**Computed values for crystals of space group Imm2: Debye temperature and bulk modulus**

Listed here are 12 crystals of space group Imm2 with their Debye temperature and bulk modulus, all calculated with SevenNet-0 using SevenNet.

| crystal | elastic Debye temperature (K) | bulk modulus (GPa) |
|---|---|---|
| ZnHg2Te2S | 127.53 | 39.0 |
| SrLaBi | 133.06 | 34.4 |
| SnPb2Te2Se | 158.76 | 34.0 |
| In3Sb2P | 161.79 | 39.5 |
| AlGa3InSb5 | 181.47 | 41.3 |
| Cd3Cu4O7 | 273.19 | 88.9 |
| BaSrRu2O6 | 317.69 | 143.2 |
| Hf2SiC | 319.23 | 148.6 |
| TaNbP2 | 378.37 | 193.2 |
| NbAlO4 | 409.46 | 120.4 |
| VWN2 | 497.21 | 324.2 |
| ZrTiCrN3 | 595.76 | 263.0 |

- There is a general tendency for a higher bulk modulus to be accompanied by a higher Debye temperature.
- One departure from the tendency involves ZnHg2Te2S and SnPb2Te2Se. Although ZnHg2Te2S has the higher bulk modulus of the two, at 39.0 GPa against 34.0 GPa, its Debye temperature of 127.53 K is lower than the 158.76 K of SnPb2Te2Se.
- The values of bulk modulus span the interval between SnPb2Te2Se, with 34.0 GPa, and VWN2, with 324.2 GPa.